## Computed elastic constant C13, elastic constant C12 and shear modulus across crystals that contain tin

Calculations with PET-OMat-S in UPET gave the elastic constant C13, elastic constant C12 and shear modulus shown here. The set covers 11 crystals that contain tin. The mean atomic mass is not a calculated result. It follows from the formula. Calculations of this kind do not show whether all of these crystals can be made. Some of them exist only on paper.

```
crystal     structure  mean atomic mass (u)  C13 (GPa)  C12 (GPa)  shear modulus (GPa)
Rb2CdSnI6        P4/m                   116       11.1       15.0                 6.38
SiSn4            R-3m                   101       19.5       23.0                22.96
Ge7Sn5             P3                    92       21.2       30.6                29.28
Fe2GeSn         P-6m2                    76       42.4       72.9                56.69
Ni3Sn2PCl         R3m                    69       53.2       45.5                28.20
Cu2Au2SnSb       I4mm                   127       77.2       66.1                25.89
Si4Ge2SnC3      I-4m2                    41       87.6       66.8                66.23
Cr4AlSnC2       P-6m2                    47       95.0       77.4                67.85
LaRu3Sn2       P6/mmm                   113      102.2       97.4                54.59
Co2Pt2SnSb        R3m                   125      107.0      112.5                 9.99
Rh4SnAs          R-3m                   101      143.1      141.8                40.35
```

In most cases, where the shear modulus is higher, the mean atomic mass is lower. Not all pairs follow the trend. LaRu3Sn2 has a higher shear modulus than Ni3Sn2PCl (54.59 GPa vs. 28.20 GPa). Its mean atomic mass is higher, though: 113 u vs. 69 u.

The shear modulus is highest for Cr4AlSnC2 and lowest for Rb2CdSnI6. The two values are 67.85 GPa and 6.38 GPa. Group 1: the 3 crystals that contain germanium, mean shear modulus 50.73 GPa. Group 2: all others, mean shear modulus 32.03 GPa.